Calculated formation energy, density and mean nearest-neighbour distance for crystals that contain tin

The rows hold 11 crystals that contain tin. Their formation energy, density and mean nearest-neighbour distance are calculated values, obtained with PET-OMAD-S in UPET 0.3.1. Unlike the other values, mean atomic mass is taken directly from the formula.

```json
[
  {"crystal": "SnPb4TeSe4 (R3m)", "mean atomic mass (u)": 139.1, "formation energy (eV/atom)": -0.48, "density (g/cm³)": 7.98, "mean nearest-neighbour distance (Å)": 3.0450},
  {"crystal": "SnPbTeS (Pmmn)", "mean atomic mass (u)": 121.4, "formation energy (eV/atom)": -0.40, "density (g/cm³)": 7.12, "mean nearest-neighbour distance (Å)": 2.9438},
  {"crystal": "Sr3SnTe4 (Pm-3m)", "mean atomic mass (u)": 111.5, "formation energy (eV/atom)": -1.37, "density (g/cm³)": 5.32, "mean nearest-neighbour distance (Å)": 3.2650},
  {"crystal": "CdSnSbBr (Pmmn)", "mean atomic mass (u)": 108.2, "formation energy (eV/atom)": -0.26, "density (g/cm³)": 6.59, "mean nearest-neighbour distance (Å)": 3.0310},
  {"crystal": "SnSe (CsCl type)", "mean atomic mass (u)": 98.8, "formation energy (eV/atom)": -0.23, "density (g/cm³)": 7.01, "mean nearest-neighbour distance (Å)": 3.1218},
  {"crystal": "SiSn3 (P3m1)", "mean atomic mass (u)": 96.1, "formation energy (eV/atom)": 0.11, "density (g/cm³)": 5.21, "mean nearest-neighbour distance (Å)": 2.6604},
  {"crystal": "Ge3Sn (P2_1/m)", "mean atomic mass (u)": 84.1, "formation energy (eV/atom)": 0.07, "density (g/cm³)": 5.45, "mean nearest-neighbour distance (Å)": 2.5207},
  {"crystal": "Si2Ge4SnPb (I-4)", "mean atomic mass (u)": 84.1, "formation energy (eV/atom)": 0.10, "density (g/cm³)": 5.56, "mean nearest-neighbour distance (Å)": 2.4751},
  {"crystal": "Si2GeSn (R3m)", "mean atomic mass (u)": 61.9, "formation energy (eV/atom)": 0.11, "density (g/cm³)": 4.30, "mean nearest-neighbour distance (Å)": 2.4470},
  {"crystal": "SnPN3 (Amm2)", "mean atomic mass (u)": 38.3, "formation energy (eV/atom)": -0.12, "density (g/cm³)": 4.62, "mean nearest-neighbour distance (Å)": 1.7276},
  {"crystal": "Si4GeSnC4 (Cm)", "mean atomic mass (u)": 35.2, "formation energy (eV/atom)": 0.16, "density (g/cm³)": 4.49, "mean nearest-neighbour distance (Å)": 1.9591}
]
```

Si4GeSnC4 has the highest formation energy in the table, 0.16 eV/atom. Sr3SnTe4 has the lowest formation energy, -1.37 eV/atom. Formation energy and mean atomic mass run in opposite directions, as a rule. A higher formation energy mostly comes with a lower mean atomic mass. Exceptions exist. Take SiSn3: its formation energy, 0.11 eV/atom, is higher than that of SnPN3, -0.12 eV/atom. Yet its mean atomic mass, 96.1 u, is higher than that of SnPN3, 38.3 u. Of the crystals, 3 contain tellurium. Their mean formation energy is -0.75 eV/atom, against -0.01 eV/atom for the others.